The following table lists 6 point defects in crystals that contain silicon together with their distance to the site's neighbours and change in volume per atom, values that were obtained from PBE calculations carried out in VASP.

| crystal | crystal structure | defect | mean distance to neighbours (Å) | change in volume (%) |
|---|---|---|---|---|
| Si2Ge | P3m1 | 12.5% P | 2.33 | −1.2 |
| SiGe | Pmma | In-doped, cell of 32 atoms | 2.58 | 2.0 |
| Si3Ge4Sn | Cm | 12.5% C | 2.11 | −7.9 |
| Si3GeSn2N8 | Imm2 | B-doped, cell of 28 atoms | 1.87 | 0.4 |
| Si3SnO8 | C2/m | Sb-doped, cell of 36 atoms | 2.07 | 5.8 |
| W2MoSi6 | C222 | 25% Nb | 2.65 | 1.2 |

The largest distance to the site's neighbours in the table is found for W2MoSi6 with 25% Nb, namely 2.65 Å, and the smallest for B-doped Si3GeSn2N8, namely 1.87 Å. No clear relation between the change in volume per atom and the distance to the site's neighbours emerges from these results. Averaging the distance to the site's neighbours separately gives 2.02 Å for the 3 crystals that contain tin and 2.52 Å for the rest of the table.